**Computed effective electron mass and band gap for crystals that contain potassium**

The values in the table below are the effective electron mass and band gap of 7 crystals that contain potassium, calculated with PBE using Quantum ESPRESSO.

```
crystal           structure  electron mass (mₑ)  band gap (eV)
K2PtH6                Fm-3m                0.59          4.014
RbKIBr               P4/mmm                0.37          3.992
KLiTa2O6                R3m                0.64          2.700
CsKPbH6O6                R3                0.53          2.052
KCdCl3     cubic perovskite                0.25          1.752
K5NaTe3               P-62m                0.24          1.108
K2ZrWCl6              P-3m1                0.09          0.409
```

- K2PtH6 comes out with the largest band gap in the table (4.014 eV), and K2ZrWCl6 with the smallest band gap (0.409 eV).
- The band gap follows the effective electron mass fairly well, in the sense that crystals whose effective electron mass is larger mostly have a larger band gap too.
- KLiTa2O6 and K2PtH6 go against the trend. With an effective electron mass of 0.64 mₑ, KLiTa2O6 lies above K2PtH6 at 0.59 mₑ, while its band gap is smaller, at 2.700 eV against 4.014 eV.